Crystals that contain copper: mean nearest-neighbour distance and density

Here we look at 8 crystals that contain copper. The table shows their mean nearest-neighbour distance and density. We calculated these values with TM, using VASP.

```
crystal           structure  mean nearest-neighbour distance (Å)  density (g/cm³)
Ga2CuPSe2             I-4m2                               2.3682            5.160
Cu3PSe4               P-43m                               2.3394            5.527
MgCuSb         half-Heusler                               2.6554            6.037
LaCuO3     cubic perovskite                               2.0832            7.301
TlCuO2             P6_3/mmc                               1.9431            8.102
HfCu2P2               P-3m1                               2.3518            8.249
Cu2PbO2            I4_1/amd                               1.9805            8.323
CuAu2                I4/mmm                               2.6718           16.678
```

We looked for a connection between the mean nearest-neighbour distance and the density. In this table, none is clearly visible. A similar mean nearest-neighbour distance does not mean a similar density. MgCuSb has 2.6554 Å and CuAu2 has 2.6718 Å. Yet their density values are 6.037 g/cm³ and 16.678 g/cm³. The density is highest for CuAu2. Its value is 16.678 g/cm³. The density is lowest for Ga2CuPSe2. Its value is 5.160 g/cm³.